This table lists the distance to the site's neighbours and change in volume per atom of 6 point defects in crystals that contain tellurium, calculated with rVV10 in the unnamed plane-wave code.

```
crystal     crystal structure                      defect  mean distance to neighbours (Å)  change in volume (%)
MoTe2                P6_3/mmc  Li-doped, cell of 24 atoms                           2.8618                  1.54
GaTe                 P6_3/mmc  In-doped, cell of 32 atoms                           2.8008                  1.10
Ga3InTeSe3               P3m1  Cl-doped, cell of 32 atoms                           2.6570                  0.24
Bi2Te2S                  R-3m  Sb-doped, cell of 35 atoms                           3.0422                 -0.88
Sb2Te3                   R-3m  Be-doped, cell of 35 atoms                           3.2217                 -0.91
ZrTiTe4                  P2/m   S-doped, cell of 24 atoms                           2.5279                 -1.02
```

Within the table, the change in volume per atom is largest for Li-doped MoTe2, at 1.54 %, and smallest for S-doped ZrTiTe4, at -1.02 %. The values of the change in volume per atom and of the distance to the site's neighbours appear unrelated across these crystals.